# A look at crystals that contain fluorine through their volume per atom and band gap

None of the numbers in this table were measured. They are the volume per atom and band gap of 13 crystals that contain fluorine, computed with LAK in VASP.

```
crystal	structure	volume per atom (Å³)	band gap (eV)
SnF2	P4_12_12	17.96	3.57
LuScF6	P2/m	12.81	6.35
Li4ClF3	Pm-3m	10.46	8.78
CaF2	fluorite	13.40	7.69
PbF2	P4_12_12	18.00	4.80
BaZnPF	P4/nmm	20.95	1.08
RbCaF3	cubic perovskite	17.69	7.22
BaZnNF	P4/nmm	16.55	2.09
BaZnSbF	P4/nmm	25.23	0.00
CsPbF3	R3c	22.25	4.19
Cs2NaCrF6	Fm-3m	16.32	3.69
BaZnAsF	P4/nmm	22.20	0.80
BaF2	fluorite	20.05	6.94
```

No crystal here exceeds BaZnSbF in volume per atom, which reaches 25.23 Å³, and none falls below Li4ClF3, at 10.46 Å³. As a rule of thumb, the band gap runs against the volume per atom here. A crystal whose volume per atom is larger mostly has a band gap that is smaller. The tendency does not hold everywhere. Compared with BaZnNF, BaF2 has a larger volume per atom (20.05 Å³ against 16.55 Å³) but a larger band gap (6.94 eV against 2.09 eV). PbF2 and Cs2NaCrF6 also go against the trend. Although PbF2 has the larger volume per atom of the two (18.00 Å³ versus 16.32 Å³), the band gap of PbF2 is larger: 4.80 eV, compared with 3.69 eV for Cs2NaCrF6. Although SnF2 and RbCaF3 share almost the same volume per atom, 17.96 Å³ and 17.69 Å³, the band gap of SnF2 is 3.57 eV and that of RbCaF3 is 7.22 eV.